Crystals with the half-Heusler structure, with calculated Drude plasma energy, product of resistivity and mean free path and maximum zone-centre phonon frequency without LO shift

Using VASP 6.6.1 and PBEsol, the Drude plasma energy, product of resistivity and mean free path and maximum zone-centre phonon frequency without LO shift were calculated for 7 crystals with the half-Heusler structure. The results are tabulated below.

| crystal | Drude plasma energy (eV) | resistivity × mean free path (×10⁻¹⁶ Ω m²) | max. phonon at Γ, no LO shift (cm⁻¹) |
|---|---|---|---|
| MgCuSb | 2.9 | 39.729 | 217.30 |
| MgNiBi | 5.6 | 11.296 | 230.89 |
| HfCoSi | 3.1 | 11.144 | 271.26 |
| InAuBi | 7.0 | 9.567 | 98.87 |
| InAgAu | 8.1 | 9.170 | 140.31 |
| IrMoSi | 4.9 | 8.965 | 296.30 |
| MgInGe | 7.0 | 8.785 | 177.24 |

Among the crystals listed, IrMoSi has the highest maximum zone-centre phonon frequency without LO shift, at 296.30 cm⁻¹, while InAuBi has the lowest, at 98.87 cm⁻¹. A higher Drude plasma energy usually goes with a lower maximum zone-centre phonon frequency without LO shift in this table. IrMoSi and MgCuSb run counter to this tendency. IrMoSi has the higher Drude plasma energy of the two, 4.9 eV against 2.9 eV, but a higher maximum zone-centre phonon frequency without LO shift, 296.30 cm⁻¹ against 217.30 cm⁻¹. The 3 crystals that contain indium have a mean maximum zone-centre phonon frequency without LO shift of 138.81 cm⁻¹, compared with 253.94 cm⁻¹ for the others.